All values in this table were calculated with PBE, using the unnamed code. It covers the maximum shift of a host atom, outward shift of the neighbours and defect formation energy of 10 point defects in crystals that contain tungsten.

```
crystal,crystal structure,defect,max. shift of a host atom (Å),mean outward shift of neighbours (Å),defect formation energy (eV)
WMoN2,Imm2,"W-on-Mo antisite, cell of 32 atoms",0.032,-0.03,0.5
WMo,Cmmm,"W vacancy, cell of 31 atoms",0.028,-0.02,3.1
WMoS4,–,"Mo-on-W antisite, sheet, cell of 36 atoms",0.005,0.00,-0.2
WP,Pnma,"W vacancy, cell of 31 atoms",0.163,-0.09,0.2
HfW5N6,P-31m,"W vacancy (site 3 of 3), cell of 35 atoms",0.140,0.03,-1.2
TaW,Cmmm,"W vacancy, cell of 31 atoms",0.096,-0.06,4.0
Nb2W3,Fmmm,"W vacancy (8-fold site), cell of 34 atoms",0.069,-0.04,3.9
TiAl4W,Amm2,"W-on-Ti antisite, cell of 36 atoms",0.076,0.00,1.5
Tl2WCl6,Fm-3m,"W vacancy, cell of 35 atoms",0.765,0.35,0.0
Ti3WC2,Ima2,"Ti-on-W antisite, cell of 24 atoms",0.049,0.01,-0.8
```

In most cases, the crystals with the larger outward shift of the neighbours showed the lower defect formation energy. The trend did not hold for the W vacancy in WMo compared with the W vacancy in WP. Although the W vacancy in WMo had the larger outward shift of the neighbours (-0.02 Å versus -0.09 Å), its defect formation energy (3.1 eV) was higher than that of the W vacancy in WP (0.2 eV). The largest outward shift of the neighbours in the table belonged to the W vacancy in Tl2WCl6, at 0.35 Å, and the smallest to the W vacancy in WP, at -0.09 Å.